Using MACE with MACE-MPA-0, we computed the formation energy, lattice parameter a and density of 8 crystals of space group Pmna. The table gives the values.

```
crystal    formation energy (eV/atom)  a (Å)  density (g/cm³)
In3Ru2Pb                         0.06   6.21              9.3
TaPb2BiO6                       -1.82   5.98              9.5
Sr2ZrHfO6                       -3.48   5.86              6.3
Sr2HfSnO6                       -2.97   5.81              6.8
Al5CuO8                         -2.74   5.73              4.1
LiAl5O8                         -3.09   5.68              3.5
CdPdO2                          -0.85   5.61              7.2
CuPtO2                          -0.62   5.32             10.0
```

At the top of the range for formation energy was In3Ru2Pb with 0.06 eV/atom. At the bottom was Sr2ZrHfO6 with -3.48 eV/atom. Crystals with a higher density mostly had a higher formation energy as well, though not in every case. The trend did not hold for TaPb2BiO6 and In3Ru2Pb: TaPb2BiO6 had the higher density (9.5 g/cm³, against 9.3 g/cm³ for In3Ru2Pb), but its formation energy, -1.82 eV/atom, was lower than that of In3Ru2Pb, 0.06 eV/atom.